Using VASP 6.6.1 with r2SCAN, we computed the formation energy, density and volume per atom of 10 crystals that contain vanadium. The table summarizes the results.

| crystal | structure | formation energy (eV/atom) | density (g/cm³) | volume per atom (Å³) |
|---|---|---|---|---|
| HfTi2VSi8 | Pm | -0.4573 | 5.3 | 14.39 |
| V3Sb2 | R-3m | -0.2064 | 7.4 | 17.80 |
| VFeSb | half-Heusler | -0.1169 | 8.0 | 15.88 |
| VCu3S4 | P-43m | -0.7307 | 4.0 | 19.42 |
| VNi4Mo | Pmmm | -0.1322 | 9.1 | 11.61 |
| La6TiVO12 | P-62m | -3.3578 | 4.6 | 20.21 |
| TaVN2 | P3m1 | -1.1051 | 9.5 | 11.39 |
| V3Cr5 | P4/mmm | 0.0790 | 7.2 | 11.89 |
| Ta3VB4 | Cm | -0.8432 | 12.3 | 10.76 |
| TaNbVCN2 | Amm2 | -0.9439 | 9.3 | 10.87 |

The highest density in the table belongs to Ta3VB4 (12.3 g/cm³), the lowest to VCu3S4 (4.0 g/cm³). Broadly, a larger volume per atom goes with a lower density in this set.

V3Sb2 runs against this trend: its volume per atom is larger than that of HfTi2VSi8 (17.80 Å³ against 14.39 Å³), yet its density, at 7.4 g/cm³, is higher than the 5.3 g/cm³ of HfTi2VSi8. Heavier atoms explain why V3Sb2 is denser than HfTi2VSi8 despite its larger volume per atom. The mean atomic mass is 79.27 u for V3Sb2 and 45.82 u for HfTi2VSi8. The 3 crystals that contain tantalum have a mean density of 10.4 g/cm³, the others 6.5 g/cm³. Whether every one of these crystals can actually be made is not settled by such calculations. Some of them exist only on paper.